### Crystals of two elements: elastic constant C33, elastic constant C11 and mean nearest-neighbour distance

Using VASP and the PW91 method, we computed the elastic constant C33, elastic constant C11 and mean nearest-neighbour distance for 13 crystals of two elements, and the table gathers them in one place.

| crystal | C33 (GPa) | C11 (GPa) | mean nearest-neighbour distance (Å) |
|---|---|---|---|
| Bi5Sb3 (R3m) | 34 | 75 | 3.045 |
| GeTe (R3m) | 37 | 88 | 2.859 |
| GeSe (R3m) | 37 | 98 | 2.680 |
| NaBi (P4/mmm) | 48 | 73 | 3.447 |
| SiSn5 (P-3m1) | 77 | 71 | 2.757 |
| ScTe (NiAs type) | 102 | 89 | 2.955 |
| SiGe5 (P-3m1) | 133 | 128 | 2.465 |
| GaAs (wurtzite) | 139 | 121 | 2.484 |
| AlAs (wurtzite) | 143 | 125 | 2.479 |
| ScSe (NiAs type) | 146 | 126 | 2.754 |
| InN (wurtzite) | 207 | 200 | 2.184 |
| Nb3W (P4/mmm) | 289 | 292 | 2.842 |
| CrSi2 (P6_222) | 401 | 393 | 2.476 |

No crystal here exceeds CrSi2 in elastic constant C11, which reaches 393 GPa, and none falls below SiSn5, at 71 GPa. There is a general tendency in the table for a higher elastic constant C33 to go along with a higher elastic constant C11. Compare SiSn5 and GeTe: the elastic constant C33 is higher for SiSn5 (77 GPa, against 37 GPa), while the elastic constant C11 is lower (71 GPa, against 88 GPa).